### Calculated mean nearest-neighbour distance and maximum zone-centre phonon frequency without LO shift for crystals of space group C2/m

The table lists mean nearest-neighbour distance and maximum zone-centre phonon frequency without LO shift for 19 crystals of space group C2/m. All values were calculated with PET-OMat-S in UPET.

\begin{tabular}{lrr}
\hline
crystal & mean nearest-neighbour distance (Å) & max. phonon at Γ, no LO shift (cm⁻¹) \\
\hline
SrScC4 & 1.688 & 1711.09 \\
SiSnC & 1.913 & 946.07 \\
CrCoB8 & 1.784 & 921.96 \\
Mg2MnB6 & 1.947 & 884.47 \\
Hf2TiVO8 & 1.990 & 769.69 \\
HfTa3O8 & 2.038 & 673.61 \\
Ta5MoC6 & 2.208 & 672.60 \\
MnNiPd2O4 & 1.972 & 622.97 \\
Ti5VN6 & 2.093 & 601.79 \\
Ti5Nb2N7 & 2.119 & 595.68 \\
VW3Si8 & 2.591 & 427.84 \\
Al5Co2Ir3 & 2.523 & 372.19 \\
Ta4Co7Ni & 2.507 & 368.49 \\
Al5Cu3Ag2 & 2.514 & 329.89 \\
FeNi4 & 2.478 & 273.45 \\
Ge3Sn2S5 & 2.667 & 225.73 \\
ZnCu6 & 2.558 & 222.76 \\
SnPb4Te3S2 & 3.039 & 161.75 \\
Tl2BiSbTe4 & 3.209 & 121.88 \\
\hline
\end{tabular}

Maximum zone-centre phonon frequency without LO shift ranges from 121.88 cm⁻¹ for Tl2BiSbTe4 to 1711.09 cm⁻¹ for SrScC4. There is a tendency here. Crystals with a larger mean nearest-neighbour distance usually have a lower maximum zone-centre phonon frequency without LO shift. Compare VW3Si8 with FeNi4. VW3Si8 has the larger mean nearest-neighbour distance (2.591 Å against 2.478 Å), but its maximum zone-centre phonon frequency without LO shift is higher (427.84 cm⁻¹ against 273.45 cm⁻¹).